What follows are calculated formation energy, density and volume per atom for 12 crystals that contain tungsten. I did the calculations in the unnamed plane-wave code at the HSE06 level. The mean atomic mass is not something I calculated. It follows directly from the formula.

```
crystal   structure  formation energy (eV/atom)  density (g/cm³)  volume per atom (Å³)  mean atomic mass (u)
WMo3O12          P4                       -1.91            4.970                13.860                  41.5
Al5W         P6_322                       -0.18            5.815                15.170                  53.1
AlWSe3S        Amm2                       -0.41            6.106                21.746                  80.0
Sr2ZnWO6       I4/m                       -2.50            6.918                12.492                  52.0
Ti2WSi2      P4/mbm                       -0.74            7.673                14.533                  67.1
InWO4          Cmmm                       -1.77            8.406                11.940                  60.4
Ti2NiW       P4/mmm                       -0.15            9.568                14.677                  84.6
ZrNb2WN4       P3m1                       -1.03           10.093                10.630                  64.6
TaW2Mo3      P4/mmm                       -0.11           14.551                15.910                 139.4
TaW2N3          R32                       -0.44           15.963                10.240                  98.4
HfW2N          Cmmm                       -0.28           15.977                14.555                 140.0
Au4W           I4/m                        0.52           19.067                16.925                 194.3
```

Of all the crystals here, AlWSe3S has the largest volume per atom, 21.746 Å³, and TaW2N3 the smallest volume per atom, 10.240 Å³. As far as I can see, formation energy and volume per atom tend to rise together here. TaW2N3 and WMo3O12 don't fit the trend. Although TaW2N3 has the higher formation energy (-0.44 eV/atom versus -1.91 eV/atom), its volume per atom is smaller: 10.240 Å³ against 13.860 Å³. I averaged the volume per atom separately: 11.808 Å³ for the 3 crystals that contain nitrogen, and 15.250 Å³ for the rest.